Change in volume per atom and distance to the site's neighbours, calculated with PBE in VASP, for 9 iron-doped crystals. Values are below.

| crystal | crystal structure | defect | change in volume (%) | mean distance to neighbours (Å) |
|---|---|---|---|---|
| SrTiO3 | P4mm | Fe-doped, cell of 30 atoms | −2.07 | 1.928 |
| CoF2 | P4_2/mnm | Fe-doped, cell of 24 atoms | 0.46 | 2.062 |
| CoNiO2 | R-3m | Fe-doped, cell of 28 atoms | 0.58 | 2.088 |
| NiO | R-3m | Fe-doped, −3% biaxial strain in the (0001) plane, cell of 28 atoms | 0.67 | 2.092 |
| VO | I4/mmm | Fe-doped, cell of 32 atoms | 0.72 | 2.193 |
| ZrTi2N3 | P-3m1 | Fe-doped, cell of 24 atoms | 0.13 | 2.204 |
| NiCu | WC type | Fe-doped, cell of 36 atoms | 0.41 | 2.532 |
| CeIr2 | cubic Laves | Fe-doped, cell of 24 atoms | −0.74 | 2.601 |
| Ag | fcc | Fe-doped, cell of 27 atoms | −0.95 | 2.889 |

The change in volume per atom of Fe-doped VO is the largest here, 0.72 %. That of Fe-doped SrTiO3 is the smallest, −2.07 %. Distance to the site's neighbours shows no clear dependence on change in volume per atom in these rows.